Band gap, ionisation energy and electron affinity of films with (100) faces

The table lists the band gap, ionisation energy and electron affinity of 17 films with (100) faces. All values were calculated with PBE0@PBE in GPAW 26.7.0. The structures used here come from an earlier relaxation with r2SCAN.

```
crystal         crystal structure             film  band gap (eV)  ionisation energy (eV)  electron affinity (eV)
SiGeO4(100)                  Cmmm            9.2 Å           5.41                   9.579                    4.17
CaSO4(100)                   Cmcm            7.0 Å           8.23                   9.175                    0.94
SnSiO4(100)               P-42_1m            9.1 Å           4.60                   9.097                    4.50
HfNbNO3(100)                 P2_1            5.0 Å           4.53                   8.209                    3.68
BaZrO3(100)                I4/mcm            9.0 Å           6.00                   7.416                    1.42
SrBrF(100)                 P4/nmm            8.3 Å           6.12                   7.242                    1.12
CsCSN(100)                   Pnma           11.9 Å           5.87                   6.648                    0.78
Cd2TeSe(100)               Pmn2_1            6.7 Å           3.14                   6.487                    3.35
Al2BAsP2(100)                Imm2            7.3 Å           2.41                   6.381                    3.97
ZnCdTe2(100)               Pmn2_1            6.8 Å           3.39                   6.326                    2.94
K2HBrO(100)                P2_1/m           19.0 Å           5.70                   6.227                    0.53
Mg5Te3Se2(100)               C2/m           13.7 Å           2.64                   6.049                    3.41
GaB2As3(100)                 Imm2            5.4 Å           1.22                   6.016                    4.79
PbSbS2Br(100)                C2/m           20.5 Å           2.11                   5.855                    3.74
Si5Ge(100)                   Imm2  3.9 Å, H-capped           3.57                   5.842                    2.27
SiGe(100)                    Ama2  3.9 Å, H-capped           3.49                   5.721                    2.24
BaCdAsF(100)               P4/nmm            8.8 Å           2.19                   4.236                    2.05
```

Sort the crystals by ionisation energy. The band gap then mostly grows as well. So a higher ionisation energy tends to mean a larger band gap. Not every pair follows the trend. Take Al2BAsP2(100) and Si5Ge(100), with an ionisation energy of 6.381 eV and 5.842 eV. The band gap values are 2.41 eV and 3.57 eV. So the band gap of Al2BAsP2(100) is smaller, against the trend. The band gap ranges from 1.22 eV for GaB2As3(100) to 8.23 eV for CaSO4(100).